**Net spin moment per atom and volume per atom in a set of crystals that contain iron**

Listed below are 13 crystals that contain iron together with their net spin moment per atom and volume per atom, as obtained from calculations with r2SCAN in the unnamed plane-wave code. The mean atomic mass in the table is not a calculated result but follows directly from the chemical formula.

```json
[
  {"crystal": "FeNiPt2", "structure": "P4/mmm", "net moment per atom (μB)": 1.291, "mean atomic mass (u)": 126, "volume per atom (Å³)": 13.5},
  {"crystal": "CsFeBr4", "structure": "P4/mmm", "net moment per atom (μB)": 0.000, "mean atomic mass (u)": 85, "volume per atom (Å³)": 36.1},
  {"crystal": "LaAl2FeO6", "structure": "I-42m", "net moment per atom (μB)": 0.500, "mean atomic mass (u)": 34, "volume per atom (Å³)": 10.1},
  {"crystal": "FePt2", "structure": "I4/mmm", "net moment per atom (μB)": 1.283, "mean atomic mass (u)": 149, "volume per atom (Å³)": 14.4},
  {"crystal": "SrFeO2", "structure": "P4/mmm", "net moment per atom (μB)": 1.000, "mean atomic mass (u)": 44, "volume per atom (Å³)": 13.7},
  {"crystal": "ZnFeO2", "structure": "P4/mmm", "net moment per atom (μB)": 1.008, "mean atomic mass (u)": 38, "volume per atom (Å³)": 9.8},
  {"crystal": "VFeRu2", "structure": "Heusler", "net moment per atom (μB)": 1.165, "mean atomic mass (u)": 77, "volume per atom (Å³)": 13.3},
  {"crystal": "Fe3Cu3Sb2", "structure": "P-4m2", "net moment per atom (μB)": 1.067, "mean atomic mass (u)": 75, "volume per atom (Å³)": 14.4},
  {"crystal": "AlGaFe3", "structure": "R-3m", "net moment per atom (μB)": 1.275, "mean atomic mass (u)": 53, "volume per atom (Å³)": 13.6},
  {"crystal": "Mn2FeCo2Ni2Cu", "structure": "P4mm", "net moment per atom (μB)": 1.823, "mean atomic mass (u)": 58, "volume per atom (Å³)": 11.6},
  {"crystal": "ScFeO3", "structure": "R32", "net moment per atom (μB)": 0.000, "mean atomic mass (u)": 30, "volume per atom (Å³)": 10.9},
  {"crystal": "CaYFe2O5", "structure": "P4/mmm", "net moment per atom (μB)": 0.938, "mean atomic mass (u)": 36, "volume per atom (Å³)": 11.9},
  {"crystal": "Fe4CoNi2Pt", "structure": "P4/mmm", "net moment per atom (μB)": 1.929, "mean atomic mass (u)": 74, "volume per atom (Å³)": 12.0}
]
```

The largest volume per atom in the table belongs to CsFeBr4 (36.1 Å³), whereas the smallest volume per atom is found for ZnFeO2 (9.8 Å³). The data suggest that volume per atom and mean atomic mass are linked, in the sense that a higher mean atomic mass is mostly found together with a larger volume per atom. Against this tendency, SrFeO2 has a larger volume per atom than VFeRu2 (13.7 Å³ and 13.3 Å³) but a lower mean atomic mass (44 u and 77 u). With a volume per atom of 13.5 Å³, FeNiPt2 is nearly matched by AlGaFe3 (13.6 Å³) in this respect, yet the mean atomic mass differs markedly, being 126 u for FeNiPt2 and 53 u for AlGaFe3.